**Mean nearest-neighbour distance and surface energy computed for films that contain selenium**

The table lists mean nearest-neighbour distance and surface energy for 15 films that contain selenium, calculated with MACE-MPA-0 in MACE.

| crystal | crystal structure | film | mean nearest-neighbour distance (Å) | surface energy (J/m²) |
|---|---|---|---|---|
| Pb5Te2Se3(100) | C2/m | 6.5 Å | 2.941 | 0.29 |
| Pd4Se(001) | P-42_1c | 11.3 Å | 2.485 | 1.04 |
| HfCu2Se3(110) | C2/m | 7.5 Å | 2.413 | 0.45 |
| Zn5TeSe2S2(11-20) | R3m | 8.1 Å | 2.380 | 0.24 |
| Pb2SeS(11-20) | R-3m | 4.3 Å | 2.756 | 0.16 |
| HfTiSe4(010) | Pc | 19.4 Å | 2.586 | 0.59 |
| Sn4PbSe5(100) | I4/mmm | 4.3 Å | 2.798 | 0.12 |
| Pb3TeSe2(100) | Immm | 6.7 Å | 3.023 | 0.40 |
| Ag3PSe4(100) | Pmn2_1 | 3.9 Å | 2.400 | 0.29 |
| PbSe2(100) | I4/mcm | 9.6 Å | 2.638 | 0.22 |
| Rb2Se(110) | antifluorite | 23.0 Å | 3.472 | 0.20 |
| Al2Se3(010) | Cc | 6.7 Å | 2.403 | 0.06 |
| HgSe(10-10) | P3_121 | 6.2 Å | 2.543 | 0.24 |
| NaSbTeSe(11-20) | R3m | 6.3 Å | 2.792 | 0.38 |
| CdHg2Te2Se(11-20) | P3m1 | 4.6 Å | 2.721 | 0.10 |

Knowing the mean nearest-neighbour distance of an entry says little about its surface energy in this table. The surface energy is highest for Pd4Se(001) at 1.04 J/m² and lowest for Al2Se3(010) at 0.06 J/m².